Calculated density of states near the Fermi level and Fermi velocity of crystals with the fcc structure

For 7 crystals with the fcc structure, the density of states near the Fermi level and Fermi velocity given below were calculated with RPBE, using PySCF 2.15.1. The crystal structures were relaxed beforehand with PBEsol, a different method from the one used for these values.

```
crystal  DOS within 0.2 eV of the Fermi level (states/eV per atom)  mean Fermi velocity (×10⁵ m/s)
Co                                                            1.09                           3.970
Ta                                                            1.16                           5.842
Y                                                             1.46                           3.746
Ni                                                            1.55                           3.016
Pt                                                            1.77                           4.305
Pd                                                            2.11                           2.901
Pr                                                            6.74                           1.235
```

The density of states near the Fermi level is highest for Pr, at 6.74 states/eV per atom, and lowest for Co, at 1.09 states/eV per atom. A higher Fermi velocity tends to accompany a lower density of states near the Fermi level, though not in every case. Pt departs from this tendency: its Fermi velocity is higher than that of Y (4.305 ×10⁵ m/s against 3.746 ×10⁵ m/s), yet its density of states near the Fermi level is higher (1.77 states/eV per atom against 1.46 states/eV per atom).